Crystals that contain vanadium, calculated Young's modulus, Debye temperature and minimum optical phonon frequency

The table lists the Young's modulus, Debye temperature and minimum optical phonon frequency of 8 crystals that contain vanadium, as calculated with PET-OMAD-S in UPET. No calculation is needed for the mean atomic mass, which is given by the formula.

| crystal | Young's modulus (GPa) | elastic Debye temperature (K) | min. optical phonon at Γ (cm⁻¹) | mean atomic mass (u) |
|---|---|---|---|---|
| TaV4 (C2/m) | 63.54 | 218.60 | 83 | 77 |
| Mg2VGaP4 (I-4) | 47.30 | 298.11 | 87 | 37 |
| ZrTaVSi6 (P2) | 267.25 | 565.06 | 122 | 55 |
| Ta2VMoC4 (R-3m) | 412.98 | 578.03 | 82 | 70 |
| VW2CN2 (Amm2) | 482.80 | 591.93 | 124 | 76 |
| TiVWSi6 (P2) | 309.43 | 627.58 | 143 | 50 |
| NbV2Si6 (C222) | 308.12 | 698.59 | 158 | 40 |
| ZrVC2 (P4/mmm) | 393.32 | 744.46 | 229 | 42 |

A tendency can be seen for the minimum optical phonon frequency to be higher in crystals whose Debye temperature is higher. Ta2VMoC4 and Mg2VGaP4 go against this. Although the Debye temperature of Ta2VMoC4 (578.03 K) is higher than that of Mg2VGaP4 (298.11 K), a lower minimum optical phonon frequency is obtained for Ta2VMoC4: 82 cm⁻¹ against 87 cm⁻¹. A mean Debye temperature of 638.14 K is found for the 3 crystals that contain carbon, compared with 481.59 K for the rest.